# Surface energy and ionisation energy across films that contain copper

In this section we look at 7 films that contain copper, whose surface energy and ionisation energy were calculated with PBEsol in VASP 6.6.1 and are given in the table below.

```
crystal,crystal structure,film,surface energy (J/m²),ionisation energy (eV)
Li4CuAuSb2(11-20),R3m,9.0 Å,0.54,3.396
GaCuSeS(010),Cc,15.4 Å,0.46,5.188
GaCuSO(11-20),P3m1,3.5 Å,0.03,5.489
LuCuIN(11-20),P3m1,3.7 Å,0.65,4.297
AlCuTe2(11-20),R-3m,4.0 Å,0.22,5.239
CuH(10-10),wurtzite,12.2 Å,0.58,4.412
SrCu2O3(100),Cmmm,3.9 Å,0.99,4.523
```

The surface energy ranges from 0.03 J/m² for GaCuSO(11-20) up to 0.99 J/m² for SrCu2O3(100). On the whole, crystals with a higher ionisation energy tend to have a lower surface energy, although the trend is not without exceptions. The tendency does not hold for SrCu2O3(100) and Li4CuAuSb2(11-20). With a higher ionisation energy (4.523 eV against 3.396 eV), SrCu2O3(100) still has a higher surface energy (0.99 J/m² against 0.54 J/m²).